## The volume per atom, density and band gap of crystals of four elements

This table covers 13 crystals of four elements. The volume per atom, density and band gap shown for each were computed with PBE, and the runs were done in VASP.

| crystal | volume per atom (Å³) | density (g/cm³) | band gap (eV) |
|---|---|---|---|
| Li4Se6CO (P31m) | 18.678 | 3.9 | 0.0 |
| Al3BSb3As (R3m) | 25.593 | 4.3 | 0.0 |
| Hf2SiGeS2 (P-4m2) | 17.117 | 8.4 | 0.0 |
| Al4CoNi2Cu (Pmmm) | 12.264 | 5.9 | 0.0 |
| Cu2AgAuSn4 (P3m1) | 21.573 | 8.7 | 0.0 |
| Sr2TiBiSe6 (P4/mmm) | 29.799 | 5.0 | 0.0 |
| HfTiW2O8 (Pmmm) | 11.675 | 8.6 | 0.0 |
| K2NaGaAs2 (Ibam) | 28.359 | 3.1 | 0.8 |
| Sc4AlInN6 (C2/m) | 11.301 | 5.0 | 0.9 |
| BaSn2PbO6 (P4_2/mcm) | 14.373 | 7.8 | 1.2 |
| Al5GaIn2O12 (P1) | 11.094 | 4.7 | 2.8 |
| La3ScAl2O9 (P4/mmm) | 11.915 | 6.1 | 3.0 |
| Y2SiGeO7 (Pm) | 13.657 | 4.3 | 4.2 |

The volume per atom and the density do not show any clear connection across these crystals. A useful relation: density equals mean atomic mass over volume per atom. Taking the mass in u and the volume in Å³, one multiplies by 1.6605 to obtain g/cm³. The density spans from 3.1 g/cm³ for K2NaGaAs2 to 8.7 g/cm³ for Cu2AgAuSn4. Band gaps from PBE are usually on the small side compared with measured values.